The table lists the surface energy, net spin moment per atom and mean nearest-neighbour distance of 12 films with (11-20) faces. All values were calculated with PBEsol in VASP.

```
crystal         crystal structure   film  surface energy (J/m²)  net moment per atom (μB)  mean nearest-neighbour distance (Å)
KGdS2(11-20)                 R-3m  8.1 Å                   0.71                     1.750                                2.754
FeCoPt(11-20)                P3m1  4.0 Å                   2.39                     1.712                                2.396
FeNi(11-20)                  R-3m  4.9 Å                   2.62                     1.701                                2.394
CoPt(11-20)                  R-3m  5.3 Å                   2.37                     1.156                                2.470
CoPd(11-20)               WC type  8.0 Å                   2.08                     1.125                                2.420
MnNiTe2(11-20)               R-3m  7.6 Å                   0.67                     0.856                                2.569
CrAgS2(11-20)                 R3m  6.9 Å                   0.73                     0.750                                2.309
NaCrS2(11-20)                R-3m  7.1 Å                   0.88                     0.750                                2.413
CrCuS2(11-20)                 R3m  6.9 Å                   0.74                     0.750                                2.227
AlCoNi(11-20)                P3m1  6.5 Å                   2.01                     0.459                                2.367
TiSbO3(11-20)                 R3m  5.6 Å                   0.18                     0.200                                1.922
NiCu(11-20)               WC type  6.2 Å                   2.32                     0.181                                2.384
```

Where the mean nearest-neighbour distance was larger, the net spin moment per atom was mostly larger too. Not every pair followed it. MnNiTe2(11-20) had a larger mean nearest-neighbour distance than FeCoPt(11-20) (2.569 Å against 2.396 Å), but a net spin moment per atom of 0.856 μB, which was smaller than the 1.712 μB of FeCoPt(11-20). Likewise, NiCu(11-20) had a larger mean nearest-neighbour distance than CrCuS2(11-20), 2.384 Å compared with 2.227 Å. Its net spin moment per atom, at 0.181 μB, was nevertheless smaller than the 0.750 μB recorded for CrCuS2(11-20). A close match in mean nearest-neighbour distance (2.394 Å for FeNi(11-20), 2.413 Å for NaCrS2(11-20)) did not carry over to the net spin moment per atom, which was 1.701 μB and 0.750 μB respectively.